Mean nearest-neighbour distances of crystals that contain nickel

For 14 crystals that contain nickel, mean nearest-neighbour distances were computed at the BEEF-vdW level with VASP 6.6.1, as listed below. Mean atomic mass needs no calculation. The formula fixes it.

```
crystal              mean atomic mass (u)  mean nearest-neighbour distance (Å)
Ni5Pd3B4 (Cm)                        54.7                                2.078
NiPd7B4 (Cm)                         70.6                                2.085
Ni2B (antifluorite)                  42.7                                2.113
FeNiP (P-62m)                        48.5                                2.243
AlNi5As (P4/mmm)                     56.5                                2.407
NiPdGe (P4/nmm)                      79.2                                2.435
FeCo2Ni (Pmm2)                       58.1                                2.500
AlNi (CsCl type)                     42.8                                2.510
Al7Ni5Pt2 (P2/m)                     62.3                                2.526
Ni4Mo (I4/m)                         66.1                                2.547
Ni3Sb (P6_3/mmc)                     74.5                                2.611
Ta2Ni5Pd5 (Pmmm)                     99.0                                2.655
TaNb2Al7Ni2 (Cm)                     56.1                                2.670
YAl2Ni (P4/mmm)                      50.4                                2.856
```

The mean nearest-neighbour distance is largest for YAl2Ni at 2.856 Å and smallest for Ni5Pd3B4 at 2.078 Å. Knowing the mean nearest-neighbour distance of an entry says little about its mean atomic mass in this table. The mean nearest-neighbour distance barely differs between NiPd7B4 (2.085 Å) and Ni2B (2.113 Å). The mean atomic mass does: 70.6 u against 42.7 u.